# A look at the volume per atom and density of crystals that contain tellurium

I ran PET-MAD-S 1.6+D3(BJ) calculations in UPET for 12 crystals that contain tellurium, and the table collects the resulting volume per atom and density. The mean atomic mass is not a result of the calculations. I read it off the formula.

\begin{tabular}{lrrr}
\hline
crystal & volume per atom (Å³) & mean atomic mass (u) & density (g/cm³) \\
\hline
MgTe (NiAs type) & 25.705 & 76 & 4.9 \\
BiSb3Te4Se2 (Pm) & 31.407 & 124 & 6.6 \\
Be4TeSe3 (P-43m) & 18.180 & 50 & 4.6 \\
InSbTe2Se (R3m) & 29.742 & 114 & 6.4 \\
ScBi2SbTe6 (R3m) & 33.000 & 135 & 6.8 \\
BiSb5Te9 (Cm) & 33.253 & 131 & 6.5 \\
BaAl2Te4 (I422) & 34.806 & 100 & 4.8 \\
In8Te3Se3S2 (P3m1) & 30.798 & 100 & 5.4 \\
ZnTe (R3m) & 27.974 & 96 & 5.7 \\
Cd3TeSeS (P3m1) & 29.084 & 96 & 5.5 \\
Bi4Sb2Te9 (Cm) & 34.318 & 149 & 7.2 \\
AlTe (C2/m) & 31.589 & 77 & 4.1 \\
\hline
\end{tabular}

I see a general tendency for the volume per atom to be larger when the mean atomic mass is higher. It is a tendency, not a law. The tendency does not hold for InSbTe2Se compared with AlTe. Although the mean atomic mass of InSbTe2Se is higher (114 u against 77 u), its volume per atom, 29.742 Å³, is smaller than the 31.589 Å³ of AlTe. If I sort the table by volume per atom, BaAl2Te4 comes out on top at 34.806 Å³ and Be4TeSe3 at the bottom at 18.180 Å³. The 4 crystals that contain bismuth average 32.995 Å³ in volume per atom. The remaining ones average 28.485 Å³. Whether each of these crystals can be made is not something these calculations reveal, and some of them are known only on paper.